Below you'll find bulk modulus, static permittivity and electronic permittivity for 8 crystals of space group Pmm2. These are calculated values. I used VASP with PBEsol.

\begin{tabular}{lrrr}
\hline
crystal & bulk modulus (GPa) & static relative permittivity & electronic relative permittivity \\
\hline
MgZnO2 & 132.7 & 16.0 & 4.157 \\
Mg3CdTeSeS2 & 49.9 & 8.0 & 5.258 \\
BaZr2SnO6 & 135.5 & 73.0 & 5.453 \\
MgZn5S6 & 74.6 & 8.6 & 5.695 \\
Mg3CdTe2SeS & 44.3 & 8.5 & 5.765 \\
BaTi2SnO6 & 75.3 & 44.3 & 6.293 \\
BeCdSeS & 69.8 & 9.7 & 6.516 \\
SrTi2PbO6 & 127.6 & 166.6 & 6.707 \\
\hline
\end{tabular}

BaZr2SnO6 has the highest bulk modulus, at 135.5 GPa. Mg3CdTe2SeS has the lowest, at 44.3 GPa. There is a rough trend. A higher bulk modulus mostly comes with a higher static permittivity.

Compare MgZnO2 with BaTi2SnO6. MgZnO2 has a higher bulk modulus (132.7 GPa against 75.3 GPa). Its static permittivity, though, is lower: 16.0 against 44.3. Of these crystals, 4 contain sulfur. Their mean bulk modulus is 59.6 GPa, against 117.8 GPa for the rest.